The entries in the table are the density and volume per atom of 18 crystals of two elements, computed with PBE in VASP 6.6.1. The column with the mean atomic mass is taken from the formula of each crystal rather than computed.

| crystal | structure | density (g/cm³) | volume per atom (Å³) | mean atomic mass (u) |
|---|---|---|---|---|
| MnAu2 | I4/mmm | 14.7 | 16.89 | 150 |
| Ta4In | I4/m | 14.6 | 19.10 | 168 |
| HfF2 | I4/mmm | 9.5 | 12.59 | 72 |
| Tb4S | Im-3m | 7.7 | 28.86 | 134 |
| Ni2Si | Pnma | 7.3 | 11.02 | 48 |
| GaSb3 | P4/mmm | 6.9 | 26.21 | 109 |
| Ca4Pt3 | Pm-3m | 6.3 | 27.92 | 107 |
| ZrO2 | C2/c | 5.9 | 11.53 | 41 |
| Zr4F | I-43m | 5.8 | 21.80 | 77 |
| InSb | zinc blende | 5.4 | 36.55 | 118 |
| SiGe2 | P-62m | 5.3 | 17.95 | 58 |
| RhH3 | ReO3 type | 4.8 | 9.24 | 26 |
| SiGe3 | C222_1 | 4.5 | 22.84 | 61 |
| ZnO | I4_1md | 4.4 | 15.52 | 41 |
| Si2Sn | C2 | 4.3 | 22.55 | 58 |
| YSi2 | P6/mmm | 4.2 | 19.21 | 48 |
| Si4C3 | P6_3/m | 2.8 | 12.71 | 21 |
| LiF | P6_222 | 2.3 | 9.25 | 13 |

The volume per atom ranges from 9.24 Å³ for RhH3 to 36.55 Å³ for InSb. If the crystals are compared in pairs, the one with the larger volume per atom mostly has the higher mean atomic mass too.

An exception is found in SiGe3 and MnAu2, where the crystal with the larger volume per atom, SiGe3 (22.84 Å³ against 16.89 Å³), has the lower mean atomic mass, 61 u against 150 u. Ta4In and YSi2 have nearly the same volume per atom (19.10 Å³ and 19.21 Å³), but clearly different values of mean atomic mass, 168 u and 48 u.